**Calculated density of states near the Fermi level, net spin moment per atom and degree of spin polarisation near the Fermi level for a set of crystals that contain sulfur**

The following table presents the density of states near the Fermi level, net spin moment per atom and degree of spin polarisation near the Fermi level of 8 crystals that contain sulfur, as calculated with LAK using VASP 6.6.1. Prior to these calculations, the structures were relaxed with PBE+D3(BJ). Of the quantities listed, the mean atomic mass alone is taken from the formula and not from the calculations. These calculations make no statement about whether the crystals can all be obtained, and certain of them are known only as computed structures.

| crystal | structure | DOS within 0.2 eV of the Fermi level (states/eV per atom) | mean atomic mass (u) | net moment per atom (μB) | degree of spin polarisation (%) |
|---|---|---|---|---|---|
| TiVS4 | P-3m1 | 0.198 | 37.84 | 0.16 | 56.05 |
| VMoS4 | P-6m2 | 0.118 | 45.86 | 0.16 | 53.71 |
| TaFeS4 | P-6m2 | 0.535 | 60.84 | 0.32 | 16.07 |
| VMoSe2S2 | P3m1 | 0.127 | 61.49 | 0.16 | 62.33 |
| VPtS4 | P2/m | 0.396 | 62.38 | 0.18 | 66.55 |
| VMo2Se3S3 | P3m1 | 0.120 | 63.99 | 0.10 | 57.34 |
| TiReSe2S2 | P-6m2 | 0.440 | 76.02 | 0.17 | 96.58 |
| ReMoTeS3 | P3m1 | 0.255 | 84.32 | 0.15 | 78.99 |

The table shows a tendency for the degree of spin polarisation near the Fermi level to increase along with the mean atomic mass, such that crystals with a higher mean atomic mass mostly have a higher degree of spin polarisation near the Fermi level. A counterexample is provided by TaFeS4 and TiVS4. With a mean atomic mass of 60.84 u, TaFeS4 exceeds the 37.84 u of TiVS4 in this respect, yet its degree of spin polarisation near the Fermi level is lower: 16.07 %, as opposed to 56.05 % for TiVS4. TaFeS4 and VMoSe2S2 have nearly the same mean atomic mass, 60.84 u and 61.49 u, yet their degrees of spin polarisation near the Fermi level differ clearly, at 16.07 % and 62.33 %. Among the crystals in the table, TiReSe2S2 has the highest degree of spin polarisation near the Fermi level, at 96.58 %, and TaFeS4 has the lowest degree of spin polarisation near the Fermi level, at 16.07 %.